Calculated values of electron affinity, minimum direct gap and ionisation energy are reported here for 9 films that contain aluminium. They were obtained with GPAW 26.7.0 at the HSE06@PBE level. Structural relaxation had been carried out with PBE before the present calculations.

| crystal | crystal structure | film | electron affinity (eV) | minimum direct gap (eV) | ionisation energy (eV) |
|---|---|---|---|---|---|
| KAlMo2O8(10-10) | P-3m1 | 9.7 Å | 5.42 | 2.2 | 7.551 |
| AlGa3AsP3(010) | Cm | 7.9 Å | 3.84 | 2.4 | 5.794 |
| Al2Ga2AsP3(010) | Cm | 7.8 Å | 3.62 | 2.6 | 6.015 |
| Al2GaAs2P(100) | I-4m2 | 8.0 Å | 3.87 | 2.3 | 5.707 |
| Al4N3F3(100) | C2 | 16.4 Å | 2.81 | 3.0 | 5.704 |
| AlGaInN3(11-20) | P3m1 | 4.9 Å | 4.29 | 1.7 | 5.977 |
| Al2GaP2N(100) | I-4m2 | 7.3 Å | 3.84 | 1.7 | 5.497 |
| Al2Ga2InAs2P3(010) | Cm | 8.0 Å | 3.77 | 2.2 | 5.752 |
| AlN(0001) | P6_3/mmc | 8.4 Å | 1.80 | 4.8 | 6.285 |

Taking the 6 entries that contain gallium separately, we obtain a mean minimum direct gap of 2.1 eV, against 3.3 eV for the rest of the table. On the whole, the electron affinity tends to be smaller where the minimum direct gap is larger. KAlMo2O8(10-10) and Al2GaP2N(100) provide a counterexample. The minimum direct gap of KAlMo2O8(10-10) is larger (2.2 eV against 1.7 eV), but the electron affinity of KAlMo2O8(10-10) is larger (5.42 eV against 3.84 eV).